Calculations with PBE in VASP supply the densities of states near the Fermi level of 18 crystals of two elements, and these values make up the table below. Before these calculations, the structures were relaxed with a different method, PBEsol. The mean atomic mass in the table is not a result of the calculations. It follows directly from the chemical formula.

```
crystal  structure  DOS within 0.2 eV of the Fermi level (states/eV per atom)  mean atomic mass (u)
MoP4          C2/c                                                       0.08                  44.0
Al3Pt2       P-3m1                                                       0.17                  94.2
MnAu2       I4/mmm                                                       0.31                 149.6
TaTe2         C2/m                                                       0.36                 145.4
CaBi2         Cmcm                                                       0.37                 152.7
AuBi4         Ccce                                                       0.39                 206.6
In2Bi     P6_3/mmc                                                       0.40                 146.2
AuSb4         C2/c                                                       0.45                 136.8
Zr2N        rutile                                                       0.51                  65.5
PtPb4       P4/nbm                                                       0.55                 204.8
LaPd2       P6/mmm                                                       0.60                 117.2
SbTe3          R3m                                                       0.62                 126.1
FeCo          Imma                                                       0.68                  57.4
LaPd5       P6/mmm                                                       0.83                 111.8
Co2Ag       I4/mcm                                                       0.91                  75.2
LiSc        P4/nmm                                                       1.24                  25.9
V3Sn         Pm-3n                                                       1.47                  67.9
PtIr         P-3m1                                                       1.49                 193.7
```

For these crystals, knowing the mean atomic mass tells us little about the density of states near the Fermi level. Of the crystals in the table, PtIr has the highest density of states near the Fermi level, at 1.49 states/eV per atom, and MoP4 the lowest, at 0.08 states/eV per atom.